Below are 10 crystals that contain arsenic. Their shear modulus, transverse speed of sound and formation energy were calculated using PBEsol as implemented in VASP 6.6.1.

| crystal | structure | shear modulus (GPa) | transverse speed of sound (km/s) | formation energy (eV/atom) |
|---|---|---|---|---|
| In2AsP | R-3m | 32.19 | 2.227 | −0.039 |
| Au3AsS3 | R3c | 11.45 | 1.143 | −0.062 |
| Cd2Sn2AsP3 | C2 | 28.50 | 2.371 | −0.083 |
| CdCoAs | P4/nmm | 36.86 | 2.087 | −0.088 |
| FeAs4 | C2/c | 76.20 | 3.396 | −0.151 |
| In3AsP2 | Imm2 | 30.34 | 2.447 | −0.197 |
| AlGaIn4As6 | P3m1 | 28.87 | 2.340 | −0.224 |
| AlGa3SbAs3 | P3m1 | 33.21 | 2.584 | −0.227 |
| B4AsP3 | P-43m | 153.10 | 6.487 | −0.322 |
| AlHgAsSe | R3m | 25.31 | 2.017 | −0.343 |

On the whole, the shear modulus is higher where the transverse speed of sound is higher. The tendency does not hold for Cd2Sn2AsP3 against CdCoAs: the transverse speed of sound is higher for Cd2Sn2AsP3 (2.371 km/s against 2.087 km/s), whereas its shear modulus is lower (28.50 GPa against 36.86 GPa). Of these crystals, B4AsP3 has the highest transverse speed of sound, at 6.487 km/s, whilst Au3AsS3 has the lowest transverse speed of sound, at 1.143 km/s.